### Computed mean nearest-neighbour distance and density of crystals of two elements

We calculate the mean nearest-neighbour distance and density of 17 crystals of two elements with PET-OMat-S in UPET and collect the values in the table below. The mean atomic mass is not a result of the calculations but follows from the formula.

<table>
<tr><th>crystal</th><th>mean nearest-neighbour distance (Å)</th><th>density (g/cm³)</th><th>mean atomic mass (u)</th></tr>
<tr><td>Cu3Au7 (C2)</td><td>2.7244</td><td>15.943</td><td>156.9</td></tr>
<tr><td>TaN (WC type)</td><td>2.2377</td><td>14.768</td><td>97.5</td></tr>
<tr><td>LiPt (WC type)</td><td>2.6377</td><td>12.079</td><td>101.0</td></tr>
<tr><td>MoN (P6_3mc)</td><td>2.1629</td><td>9.028</td><td>55.0</td></tr>
<tr><td>NiCu3 (P4/mmm)</td><td>2.5120</td><td>9.024</td><td>62.3</td></tr>
<tr><td>Fe4Co (I4/m)</td><td>2.4570</td><td>8.127</td><td>56.5</td></tr>
<tr><td>FeGe (NiAs type)</td><td>2.4333</td><td>7.961</td><td>64.2</td></tr>
<tr><td>La7Rh3 (P6_3mc)</td><td>2.9334</td><td>7.173</td><td>128.1</td></tr>
<tr><td>Sn5Bi (R-3m)</td><td>3.1399</td><td>7.002</td><td>133.8</td></tr>
<tr><td>TaS4 (P4/mcc)</td><td>2.2622</td><td>5.531</td><td>61.8</td></tr>
<tr><td>Si3Sb4 (I-43d)</td><td>2.6448</td><td>4.907</td><td>81.6</td></tr>
<tr><td>EuMg (CsCl type)</td><td>3.4645</td><td>4.572</td><td>88.1</td></tr>
<tr><td>TiB (Pnma)</td><td>2.0777</td><td>4.561</td><td>29.3</td></tr>
<tr><td>LiBr (rock salt)</td><td>2.7539</td><td>3.452</td><td>43.4</td></tr>
<tr><td>SiS2 (P3_221)</td><td>2.1525</td><td>2.294</td><td>30.7</td></tr>
<tr><td>V2S5 (I4/mmm)</td><td>2.2129</td><td>2.099</td><td>37.5</td></tr>
<tr><td>LiSi (Immm)</td><td>2.3980</td><td>1.520</td><td>17.5</td></tr>
</table>

Cu3Au7 has the highest density in the table, 15.943 g/cm³, and LiSi the lowest, 1.520 g/cm³. Crystals with a higher mean atomic mass mostly have a higher density as well.

Compare EuMg with MoN: EuMg has the higher mean atomic mass (88.1 u versus 55.0 u) but the lower density (4.572 g/cm³ versus 9.028 g/cm³). We compare the two factors of the density. The mean atomic mass of EuMg is higher, which raises its density, but its volume per atom of 32.012 Å³ exceeds the 10.112 Å³ of MoN by enough that EuMg is still the less dense crystal. Likewise, Sn5Bi shows a higher mean atomic mass than NiCu3 (133.8 u versus 62.3 u) and still has a density (7.002 g/cm³) that is lower than that of NiCu3 (9.024 g/cm³). Sn5Bi has heavier atoms than NiCu3, yet it is less dense. The reason is the larger volume per atom of Sn5Bi, 31.721 Å³ compared with 11.470 Å³, and density is mass per volume.